Below, the band gap, effective electron mass and density of 7 crystals of space group C2/m are shown. These values were obtained from PBE calculations in VASP 6.6.1.

```
crystal      band gap (eV)  electron mass (mₑ)  density (g/cm³)
YTaPb2S6              0.73                 0.5            5.904
Mg5SnO6               0.96                 0.9            4.276
SiGe4SnN8             1.21                 0.2            6.202
Ca4SeCI2              0.90                 0.5            3.736
LuTaO4                3.76                 1.1            7.664
BaSrCa4F12            6.81                 0.5            3.644
Cs2Ni2PdSe4           0.66                 1.0            5.052
```

No clear tendency links the effective electron mass to the density in these data. At the top of the range in effective electron mass stands LuTaO4, with 1.1 mₑ. At the bottom stands SiGe4SnN8, with 0.2 mₑ. Calculations of this kind do not show whether all of these crystals can be made. Some of them exist only on paper.